The shear modulus and bulk modulus given here for 11 crystals of space group Pmm2 are calculated values (LDA, CP2K).

| crystal | shear modulus (GPa) | bulk modulus (GPa) |
|---|---|---|
| Si7Ge | 65 | 94 |
| Al4SbAsP2 | 43 | 75 |
| SiGe2Pb | 40 | 62 |
| GaInAsP | 39 | 72 |
| AlGaSbAs | 37 | 64 |
| AlGaIn2Sb4 | 27 | 51 |
| HgPb3Te3S | 22 | 41 |
| ZnHgTeSe | 20 | 56 |
| Cd4Te3Se | 15 | 48 |
| Mg2Cd2Te2SeS | 15 | 47 |
| Hg4TeSe3 | 14 | 54 |

- The highest bulk modulus in the table is found for Si7Ge, with 94 GPa. The lowest bulk modulus is that of HgPb3Te3S, with 41 GPa.
- A higher bulk modulus is mostly accompanied by a higher shear modulus in this table.
- An exception is Hg4TeSe3: its bulk modulus is higher than that of HgPb3Te3S (54 GPa against 41 GPa), yet its shear modulus is lower (14 GPa against 22 GPa).